For 19 point defects in crystals that contain antimony, the outward shift of the neighbours, maximum shift of a host atom and defect formation energy were calculated with PBEsol using GPAW, and the results are collected in the table below.

| crystal | crystal structure | defect | mean outward shift of neighbours (Å) | max. shift of a host atom (Å) | defect formation energy (eV) |
|---|---|---|---|---|---|
| BiSb3Te3Se3 | – | Se-on-Te antisite (site 3 of 3), sheet, cell of 20 atoms | -0.03 | 0.04 | -0.181 |
| InSb3Te6 | – | Te-on-Sb antisite (site 1 of 3), sheet, cell of 20 atoms | 0.02 | 0.09 | 0.766 |
| LaPtSb | half-Heusler | La vacancy, cell of 23 atoms | -0.07 | 0.13 | 5.369 |
| Nb6BiSb | Pm-3 | Bi-on-Nb antisite, cell of 32 atoms | 0.07 | 0.14 | 2.832 |
| AlIn2SbP2 | Imm2 | In-on-Al antisite, cell of 30 atoms | 0.14 | 0.15 | 0.374 |
| Ga5SbAs4 | Cm | As-on-Ga antisite (site 5 of 5), cell of 30 atoms | 0.10 | 0.15 | 1.599 |
| InAu2Sn2Sb | P-4m2 | Sb vacancy, cell of 23 atoms | 0.02 | 0.19 | 0.318 |
| Li6SbAs | R-3m | Sb vacancy, cell of 31 atoms | 0.04 | 0.23 | 3.546 |
| B12BiSb2As3P6 | Pm | B vacancy (site 7 of 9), cell of 23 atoms | -0.04 | 0.24 | 0.680 |
| Ge2Sb4Te5Se3 | – | Te vacancy (site 1 of 5), sheet, cell of 27 atoms | -0.06 | 0.27 | 1.486 |
| GeSb2Te4 | – | Ge vacancy, sheet, cell of 27 atoms | -0.29 | 0.30 | 1.489 |
| SnBiSbTe4 | – | Te vacancy (next to 3 Sb and 3 Sn), sheet, cell of 27 atoms | -0.14 | 0.30 | 1.975 |
| GeSb2Te3Se | – | Sb vacancy (next to 3 Se and 3 Te), sheet, cell of 27 atoms | -0.03 | 0.42 | 0.720 |
| ScSbTe2Se | – | Se-on-Sb antisite, sheet, cell of 35 atoms | 0.23 | 0.43 | 1.021 |
| Ga6Bi5Sb | Pmm2 | Ga vacancy (site 2 of 4), cell of 23 atoms | -0.39 | 0.46 | 1.246 |
| SbAsTe2S | – | S-on-As antisite, sheet, cell of 35 atoms | 0.09 | 0.49 | 0.892 |
| GaBSbAs | R3m | Sb vacancy, cell of 27 atoms | 0.14 | 0.74 | 3.946 |
| AlGa5Sb2As4 | Cm | As vacancy (site 2 of 4), cell of 23 atoms | -0.21 | 0.87 | 2.368 |
| BiSbTe2Se | – | Bi vacancy, sheet, cell of 19 atoms | 0.21 | 2.24 | 2.100 |

The outward shift of the neighbours ranges from -0.39 Å for the Ga vacancy in Ga6Bi5Sb to 0.23 Å for the Se-on-Sb antisite in ScSbTe2Se. Knowing the outward shift of the neighbours of a crystal in this table tells us little about its maximum shift of a host atom.

The defect energies are for neutral defects, with atoms exchanged with the pure elements.